**Calculated density and mean nearest-neighbour distance of crystals of 5 elements**

The table below lists the density and mean nearest-neighbour distance of 14 crystals of 5 elements, as calculated with PBE in GPAW 26.7.0. The mean atomic mass is included for reference. It is obtained from the formula, not from the calculations. PBE usually gives volumes slightly larger than measured, and hence densities slightly too low.

| crystal | structure | density (g/cm³) | mean atomic mass (u) | mean nearest-neighbour distance (Å) |
|---|---|---|---|---|
| HfTa2NbV2C4 | Pc | 10.524 | 78.32 | 2.1461 |
| CdSiGeSnO7 | P1 | 5.181 | 40.35 | 1.7817 |
| Zn2Hg2TeSeS2 | Pm | 6.264 | 100.33 | 2.4673 |
| YSc2Al2InN6 | C2 | 5.256 | 35.97 | 2.1410 |
| Be4SiGe3As4P4 | Cm | 3.885 | 44.10 | 2.2563 |
| BaCaMgTeO6 | F-43m | 5.405 | 42.53 | 2.1340 |
| Y3ZnTlAs3P | R3m | 4.569 | 88.02 | 2.6771 |
| Al3Ga3Bi2Sb3As | Cm | 5.324 | 95.69 | 2.6243 |
| Zn3Hg3TeSe3S2 | P31m | 6.376 | 102.21 | 2.4996 |
| Al3InB2As4P2 | C2 | 3.985 | 48.25 | 2.2930 |
| Y3ZnTlAsP3 | R3m | 4.224 | 78.26 | 2.6495 |
| NaLi2ZrCuSe4 | P-42m | 3.487 | 56.39 | 2.6015 |
| SnPb4TeSeS3 | Imm2 | 7.169 | 125.03 | 2.9680 |
| Ba3ZrRuSnO9 | Amm2 | 6.727 | 57.80 | 2.2131 |

- The largest mean nearest-neighbour distance in the table is found for SnPb4TeSeS3 (2.9680 Å), the smallest for CdSiGeSnO7 (1.7817 Å).
- For most entries, a larger mean nearest-neighbour distance is accompanied by a higher mean atomic mass.
- This does not hold for Y3ZnTlAsP3 and Zn2Hg2TeSeS2. The mean nearest-neighbour distance of Y3ZnTlAsP3 is larger (2.6495 Å against 2.4673 Å), but its mean atomic mass is lower (78.26 u against 100.33 u).
- Although the mean nearest-neighbour distance of HfTa2NbV2C4 (2.1461 Å) is close to that of YSc2Al2InN6 (2.1410 Å), their mean atomic mass differs clearly: 78.32 u against 35.97 u.